Calculated densities of states near the Fermi level of crystals that contain nickel

Here we collect the densities of states near the Fermi level of 7 crystals that contain nickel. The values come from calculations with r2SCAN, run in VASP. The geometries come from an earlier relaxation with rev-vdW-DF2. The mean atomic mass is set by the formula of each crystal. The calculations do not affect it.

| crystal | structure | mean atomic mass (u) | DOS within 0.2 eV of the Fermi level (states/eV per atom) |
|---|---|---|---|
| CoNiN2Cl2 | Amm2 | 36 | 0.51 |
| NiSe | NiAs type | 69 | 0.62 |
| Ni2SbTe2 | P6_3/mmc | 99 | 0.44 |
| NiPb2N2 | I4/mmm | 100 | 0.68 |
| ZnNiN2Cl2 | Amm2 | 37 | 0.40 |
| NiSe | R3m | 69 | 0.51 |
| MgNiN2Cl2 | Amm2 | 30 | 0.35 |

The density of states near the Fermi level is highest for NiPb2N2, at 0.68 states/eV per atom. It is lowest for MgNiN2Cl2, at 0.35 states/eV per atom. There is a trend between the mean atomic mass and the density of states near the Fermi level. Crystals with a higher mean atomic mass mostly show a higher density of states near the Fermi level. Ni2SbTe2 and CoNiN2Cl2 go against this trend. Ni2SbTe2 has the higher mean atomic mass of the two, 99 u against 36 u. Yet its density of states near the Fermi level is lower: 0.44 states/eV per atom against 0.51 states/eV per atom. With 99 u and 100 u, Ni2SbTe2 and NiPb2N2 hardly differ in mean atomic mass. In density of states near the Fermi level they clearly do, with 0.44 states/eV per atom and 0.68 states/eV per atom.